Below are calculated values of the mean nearest-neighbour distance and surface energy for 20 films with (110) faces that contain platinum. The method is PET-OMat-S, and the program is UPET.

```
crystal         crystal structure    film  mean nearest-neighbour distance (Å)  surface energy (J/m²)
PtSnSe4(110)                 Imma   5.4 Å                                2.506                    0.4
AlPt(110)               CsCl type   8.6 Å                                2.607                    0.9
PdPtSi2(110)               Pmc2_1   9.2 Å                                2.423                    1.0
Al4CuPt(110)                 Cmme   4.5 Å                                2.543                    1.1
PdPtSi(110)          half-Heusler   4.1 Å                                2.417                    1.3
AlCo2Pt(110)                 Pmmm   6.4 Å                                2.463                    1.5
LiTiFePt(110)               F-43m   4.2 Å                                2.521                    1.5
Ti2AuPt(110)               P4/mmm   6.0 Å                                2.730                    1.7
FeCoPt2(110)                 Pmmm   8.8 Å                                2.600                    1.7
Fe2NiPt(110)                 Pmmm   8.6 Å                                2.502                    1.9
VPt2(110)                    Immm   8.9 Å                                2.640                    1.9
CoNiPdPt(110)                P4mm   3.8 Å                                2.499                    1.9
VNiPt(110)                   Imm2   6.5 Å                                2.534                    2.1
Ni3Pt(110)                 P4/mmm   3.7 Å                                2.403                    2.1
CoNiPt(110)                  I4mm   3.7 Å                                2.408                    2.2
NiPt(110)                  P4/mmm   5.8 Å                                2.605                    2.2
CoPt(110)                  P4/mmm  11.4 Å                                2.606                    2.2
Fe3CoNiPt(110)               P4mm   7.5 Å                                2.454                    2.2
PtRu(110)                  P4/mmm   5.7 Å                                2.691                    2.4
FeNiPtMo(110)                P4mm   5.7 Å                                2.535                    2.4
```

No clear link between the surface energy and the mean nearest-neighbour distance can be seen here. The mean nearest-neighbour distance is largest for Ti2AuPt(110), with 2.730 Å. It is smallest for Ni3Pt(110), with 2.403 Å.